Listed below are the mean nearest-neighbour distance and density of 9 crystals that contain tellurium. The values were calculated with VASP 6.6.1 at the LDA level.

| crystal | structure | mean nearest-neighbour distance (Å) | density (g/cm³) |
|---|---|---|---|
| ZnPbTeSe | Pmm2 | 2.672 | 7.09 |
| BaSrTe2O6 | Pm | 2.033 | 5.78 |
| Hg2TeS | R3m | 2.591 | 8.00 |
| Pb3TeSe2 | P2_1/m | 3.057 | 8.58 |
| GeSb2Te4 | R3m | 2.955 | 6.67 |
| Hg4Te2SeS | Pm | 2.622 | 8.09 |
| K2Te | P6_3/mmc | 3.409 | 3.33 |
| MgGeTeSe | P4/mmm | 2.817 | 5.49 |
| In2TeN | Ama2 | 2.440 | 6.04 |

No clear relation between density and mean nearest-neighbour distance is apparent in this set.